Listed below are 13 crystals that contain zinc with their shear modulus, volume per atom, elastic constant C11 and maximum zone-centre phonon frequency without LO shift. All values were calculated with MACE-MPA-0, using MACE.

| crystal | structure | shear modulus (GPa) | volume per atom (Å³) | C11 (GPa) | max. phonon at Γ, no LO shift (cm⁻¹) |
|---|---|---|---|---|---|
| Ba3ZnO | Pm-3m | 15.2 | 33.34 | 45.74 | 125.6 |
| MgZnAl4Te8 | F-43m | 17.4 | 28.75 | 59.26 | 295.3 |
| LaZn | CsCl type | 21.9 | 26.65 | 61.24 | 108.2 |
| SrHfZn2 | P4/mmm | 31.9 | 22.84 | 73.73 | 140.8 |
| ZrZn2In | P4/mmm | 60.5 | 18.45 | 163.01 | 196.7 |
| ZnInCdNi | P4mm | 12.7 | 17.31 | 77.07 | 168.3 |
| ScZn5 | P6/mmm | 52.6 | 15.96 | 134.70 | 266.0 |
| LiZn2Ru | Heusler | 32.5 | 13.81 | 107.05 | 339.7 |
| Zn3HgO4 | P3m1 | 21.5 | 13.71 | 144.18 | 543.9 |
| Zn2SO | P4/mmm | 49.8 | 13.18 | 182.59 | 340.6 |
| Mg2ZnHgO4 | P4mm | 38.8 | 11.83 | 260.23 | 523.5 |
| Zn2AgBO4 | I-42m | 49.7 | 10.88 | 227.44 | 828.1 |
| Mg3ZnO4 | R-3m | 90.6 | 9.77 | 298.00 | 578.5 |

Of the crystals listed, Mg3ZnO4 has the highest elastic constant C11 (298.00 GPa). The lowest belongs to Ba3ZnO (45.74 GPa). Crystals with a larger volume per atom mostly have a lower elastic constant C11. ZrZn2In goes against this. Its volume per atom is larger than that of LiZn2Ru (18.45 Å³ against 13.81 Å³), yet its elastic constant C11 is higher (163.01 GPa against 107.05 GPa).